Calculations with PBE in VASP provided the maximum atomic spin moment, volume per atom, degree of spin polarisation near the Fermi level and density of 14 crystals of space group P4/mmm, which are presented in the following table.

```
crystal	max. spin moment of an atom (μB)	volume per atom (Å³)	degree of spin polarisation (%)	density (g/cm³)
TiCrCN	2.20	9.44	53.70	5.5
ZnFeO2	2.85	10.47	56.55	6.1
Ba2TiVO6	0.87	12.71	81.50	6.1
Mn6AlGaC2	1.71	11.02	40.59	6.8
CrInCN	2.75	11.59	52.35	6.9
VPbSO2	1.06	15.04	84.70	7.1
LaTi2BiO6	0.16	12.56	5.37	7.1
Mn6AlGe	1.82	12.13	31.90	7.3
Co5Si3Ge2	0.67	11.51	26.87	7.6
TbGa5Co	5.74	17.43	68.80	7.7
Mn6GaPbC2	2.45	11.82	42.76	8.9
TiTaPb2O6	0.40	13.16	24.34	9.3
Mn2ZnAu	3.61	15.16	43.82	10.2
CoPdRu2	1.07	13.37	5.44	11.4
```

On the whole, a higher density is accompanied by a larger volume per atom. An exception is Co5Si3Ge2. Its density (7.6 g/cm³) is higher than that of Ba2TiVO6 (6.1 g/cm³), yet its volume per atom, 11.51 Å³, is smaller than the 12.71 Å³ of Ba2TiVO6. Dividing the mean atomic mass in u by the volume per atom in Å³ and multiplying the result by 1.6605 gives the density in g/cm³. For Co5Si3Ge2 the density is 7.6 g/cm³, for TbGa5Co it is 7.7 g/cm³, practically the same. Their volume per atom, however, is 11.51 Å³ and 17.43 Å³ respectively. Of the crystals in the table, 3 contain cobalt. Their density averages 8.9 g/cm³, against 7.4 g/cm³ for the others. The highest density in the table belongs to CoPdRu2, with 11.4 g/cm³. At the other end of the range lies TiCrCN, with 5.5 g/cm³.